Listed here are 7 films with (10-11) faces that contain oxygen with their electron affinity and minimum direct gap. All values were calculated with PBE in SIESTA 5.4.2.

| crystal | crystal structure | film | electron affinity (eV) | minimum direct gap (eV) |
|---|---|---|---|---|
| In2O3(10-11) | R-3c | 9.2 Å | 5.572 | 0.8 |
| TiO2(10-11) | P3_121 | 3.9 Å | 4.681 | 2.6 |
| Al2O3(10-11) | R-3c | 7.9 Å | 3.692 | 3.7 |
| Na2Nb2SeO5(10-11) | – | 9 Å, Se at the surface | 3.631 | 2.5 |
| LiNbO3(10-11) | R-3 | 17.3 Å | 3.576 | 3.7 |
| Na2Nb2SO5(10-11) | – | 9 Å, S at the surface | 3.338 | 2.8 |
| NaNbO3(10-11) | R-3 | 17.9 Å | 2.432 | 3.9 |

Crystals with a larger electron affinity mostly have a smaller minimum direct gap. This does not hold for Al2O3(10-11) and Na2Nb2SO5(10-11). The electron affinity of Al2O3(10-11) is larger (3.692 eV against 3.338 eV), while its minimum direct gap is larger (3.7 eV against 2.8 eV). Of all entries, In2O3(10-11) has the largest electron affinity (5.572 eV) and NaNbO3(10-11) the smallest (2.432 eV). Split by whether they contain niobium, the crystals give mean values of electron affinity of 3.244 eV for the 4 that do and 4.648 eV for those that do not.